Crystals of two elements compared by maximum atomic spin moment and density of states near the Fermi level

Each of the 10 crystals of two elements in the table has its maximum atomic spin moment and density of states near the Fermi level listed, as calculated with PBEsol in VASP 6.6.1.

```
crystal,max. spin moment of an atom (μB),DOS within 0.2 eV of the Fermi level (states/eV per atom)
NiCu3 (Cmme),0.237,0.65
VS (rock salt),1.447,1.43
CoBr3 (ReO3 type),1.708,1.84
VSe (NiAs type),1.815,0.98
MnB (Pnma),1.816,0.59
Fe3Cu (Cmmm),2.273,1.10
FeCo2 (Cmcm),2.363,1.12
FeCo (P2/c),2.526,1.01
FeNi2 (P2/m),2.595,0.92
Fe2Pt (CdI2 type),2.737,1.11
```

The density of states near the Fermi level ranges from 0.59 states/eV per atom for MnB up to 1.84 states/eV per atom for CoBr3. Knowing the density of states near the Fermi level of a crystal in this table tells little about its maximum atomic spin moment. Of the crystals in the table, 3 contain cobalt. Their mean density of states near the Fermi level is 1.32 states/eV per atom, and that of the others is 0.97 states/eV per atom.